Computed density, volume per atom and band gap of crystals that contain indium

Here 13 crystals that contain indium are listed with density, volume per atom and band gap. These values were calculated in VASP 6.6.1 with r2SCAN. The mean atomic mass is not a calculated result. It follows from the formula.

```json
[
  {"crystal": "Sc2AlIn3N6", "structure": "Pm", "density (g/cm³)": 6.518, "volume per atom (Å³)": 11.580, "band gap (eV)": 2.2, "mean atomic mass (u)": 45.4},
  {"crystal": "AlIn3N4", "structure": "C2/m", "density (g/cm³)": 7.626, "volume per atom (Å³)": 11.635, "band gap (eV)": 1.1, "mean atomic mass (u)": 53.4},
  {"crystal": "Sc3InN4", "structure": "Pmmm", "density (g/cm³)": 5.383, "volume per atom (Å³)": 11.788, "band gap (eV)": 1.0, "mean atomic mass (u)": 38.2},
  {"crystal": "In2O3", "structure": "P3_121", "density (g/cm³)": 7.508, "volume per atom (Å³)": 12.280, "band gap (eV)": 0.8, "mean atomic mass (u)": 55.5},
  {"crystal": "ZnIn2O4", "structure": "Pnma", "density (g/cm³)": 6.588, "volume per atom (Å³)": 12.928, "band gap (eV)": 1.2, "mean atomic mass (u)": 51.3},
  {"crystal": "InAgO2", "structure": "R-3m", "density (g/cm³)": 7.138, "volume per atom (Å³)": 14.812, "band gap (eV)": 0.7, "mean atomic mass (u)": 63.7},
  {"crystal": "InNi3Cu3Sn", "structure": "Pmm2", "density (g/cm³)": 8.327, "volume per atom (Å³)": 14.962, "band gap (eV)": 0.0, "mean atomic mass (u)": 75.0},
  {"crystal": "LiInO", "structure": "C2/m", "density (g/cm³)": 4.656, "volume per atom (Å³)": 16.375, "band gap (eV)": 0.0, "mean atomic mass (u)": 45.9},
  {"crystal": "In5Cu6Ag", "structure": "P3m1", "density (g/cm³)": 8.303, "volume per atom (Å³)": 17.720, "band gap (eV)": 0.0, "mean atomic mass (u)": 88.6},
  {"crystal": "ZrHfInC", "structure": "P-6m2", "density (g/cm³)": 9.160, "volume per atom (Å³)": 17.972, "band gap (eV)": 0.0, "mean atomic mass (u)": 99.1},
  {"crystal": "Al4In3As6N", "structure": "R3m", "density (g/cm³)": 4.659, "volume per atom (Å³)": 23.320, "band gap (eV)": 0.0, "mean atomic mass (u)": 65.4},
  {"crystal": "In6Pd", "structure": "P4/mmm", "density (g/cm³)": 7.684, "volume per atom (Å³)": 24.552, "band gap (eV)": 0.0, "mean atomic mass (u)": 113.6},
  {"crystal": "KInP2S7", "structure": "C2", "density (g/cm³)": 2.593, "volume per atom (Å³)": 25.636, "band gap (eV)": 2.5, "mean atomic mass (u)": 40.0}
]
```

Crystals with a larger band gap mostly have a lower mean atomic mass. The rule has exceptions. One exception is InAgO2. Its band gap of 0.7 eV exceeds the 0.0 eV of LiInO. Its mean atomic mass, 63.7 u, is nevertheless higher than the 45.9 u of LiInO. These results say nothing about whether each crystal can be synthesized. Some of the crystals exist only on paper.